# Density of states near the Fermi level and work function of films with (100) faces

The table covers 13 films with (100) faces. Its columns give the density of states near the Fermi level and work function, as calculated with r2SCAN in VASP. Structure relaxation was done earlier, with PBEsol.

| crystal | crystal structure | film | DOS within 0.2 eV of the Fermi level (states/eV per atom) | work function (eV) |
|---|---|---|---|---|
| Nb3V(100) | Pmma | 9.6 Å | 1.00 | 3.591 |
| CaSi(100) | Cmcm | 6.7 Å | 0.74 | 3.629 |
| Hf2In4Tl(100) | – | 10 Å, Tl at the surface | 0.65 | 3.807 |
| Hf2TaSi2(100) | – | 14 Å, Hf at the surface | 0.62 | 3.991 |
| HfSi2(100) | Cmcm | 3.7 Å | 0.62 | 4.527 |
| CoSbS(100) | Pmn2_1 | 7.2 Å | 0.60 | 4.876 |
| Ti2SiGe3(100) | C2 | 6.4 Å | 0.60 | 4.302 |
| WP(100) | Pnma | 5.7 Å | 0.48 | 5.099 |
| HfTiSi3Ge(100) | C2 | 8.6 Å | 0.42 | 4.114 |
| NiPtSi2(100) | Pmn2_1 | 5.2 Å | 0.41 | 4.770 |
| TaWN2(100) | Pmn2_1 | 4.6 Å | 0.31 | 3.434 |
| InAgBi(100) | Imm2 | 4.8 Å | 0.30 | 3.981 |
| TaNbC2(100) | C2/m | 11.1 Å | 0.27 | 3.533 |

These crystals show no clear trend in the work function with the density of states near the Fermi level. The 3 crystals that contain tantalum have a mean work function of 3.653 eV. The others have a mean of 4.270 eV. The work function of WP(100) is 5.099 eV. This is the largest value in the table. The work function of TaWN2(100) is the smallest, at 3.434 eV.